**Computed work function, density of states near the Fermi level and surface energy for a set of films with (111) faces**

We calculate the work function, density of states near the Fermi level and surface energy of 9 films with (111) faces with LDA, using GPAW, and collect the results in the table below.

\begin{tabular}{lrrrrr}
\hline
crystal & crystal structure & film & work function (eV) & DOS within 0.2 eV of the Fermi level (states/eV per atom) & surface energy (J/m²) \\
\hline
Ni(111) & fcc & 5.9 Å & 5.488 & 1.854 & 2.538 \\
Nb(111) & bcc & 7.5 Å & 3.990 & 1.071 & 2.748 \\
Al2Au(111) & antifluorite & 6.9 Å & 4.553 & 0.585 & 1.246 \\
Mg3Cd(111) & Cu3Au type & 10.0 Å & 4.072 & 0.463 & 0.637 \\
CoSi2(111) & fluorite & 15.3 Å & 5.268 & 0.459 & 1.763 \\
NiSi2(111) & fluorite & 6.2 Å & 4.679 & 0.434 & 1.317 \\
Al(111) & fcc & 18.7 Å & 4.244 & 0.402 & 0.975 \\
Ag3Hg(111) & Cu3Au type & 4.7 Å & 4.869 & 0.396 & 0.931 \\
In(111) & fcc & 10.7 Å & 4.034 & 0.393 & 0.438 \\
\hline
\end{tabular}

The surface energy ranges from 0.438 J/m² for In(111) up to 2.748 J/m² for Nb(111). As the surface energy rises, the density of states near the Fermi level tends to rise too. The tendency breaks for CoSi2(111) and Al2Au(111). With 1.763 J/m² against 1.246 J/m², the surface energy of CoSi2(111) is higher, yet its density of states near the Fermi level (0.459 states/eV per atom) is lower than that of Al2Au(111) (0.585 states/eV per atom). NiSi2(111) likewise departs from the pattern when you set it beside Mg3Cd(111). Its surface energy is higher (1.317 J/m² versus 0.637 J/m²), but its density of states near the Fermi level is lower, with 0.434 states/eV per atom against 0.463 states/eV per atom.